**Minimum optical phonon frequency, maximum zone-centre phonon frequency without LO shift, mean nearest-neighbour distance and formation energy in crystals that contain germanium, calculated values**

The minimum optical phonon frequency, maximum zone-centre phonon frequency without LO shift, mean nearest-neighbour distance and formation energy shown for these 12 crystals that contain germanium come from PBEsol calculations run in VASP 6.6.1.

```
crystal,structure,min. optical phonon at Γ (cm⁻¹),"max. phonon at Γ, no LO shift (cm⁻¹)",mean nearest-neighbour distance (Å),formation energy (eV/atom)
BaGe2PbO6,Fm-3m,51,701.99,2.0981,-1.860
Ge2Sn,antifluorite,96,141.66,2.8882,0.347
Ni2SiGe,Pmn2_1,126,395.98,2.2949,-0.477
Mg2SiGeO6,Cc,131,1007.46,1.7520,-2.577
Si5GeN8,F-43m,283,959.74,1.8347,-1.034
SiGe3O8,Immm,167,847.46,1.8314,-2.031
MgHgGe2As4,I-4,36,292.10,2.4898,-0.098
Zn4GeBr4,P-43m,-132,209.47,2.6277,-0.248
GeS2,I-42d,91,396.15,2.2292,-0.339
TiPtGe,half-Heusler,198,247.63,2.5627,-0.897
ZrGeO4,P-4m2,-79,704.31,1.9506,-2.420
Si2GeN4,R3m,217,930.72,1.8457,-0.830
```

At 1007.46 cm⁻¹, the maximum zone-centre phonon frequency without LO shift of Mg2SiGeO6 is the highest in the table. That of Ge2Sn, at 141.66 cm⁻¹, is the lowest. Where the maximum zone-centre phonon frequency without LO shift is higher, the mean nearest-neighbour distance is usually smaller. One exception is Si5GeN8. It has a higher maximum zone-centre phonon frequency without LO shift than SiGe3O8, 959.74 cm⁻¹ against 847.46 cm⁻¹, but a larger mean nearest-neighbour distance, 1.8347 Å against 1.8314 Å. Phonon frequencies printed with a minus sign are imaginary. They show that the structure cannot remain stable in this form.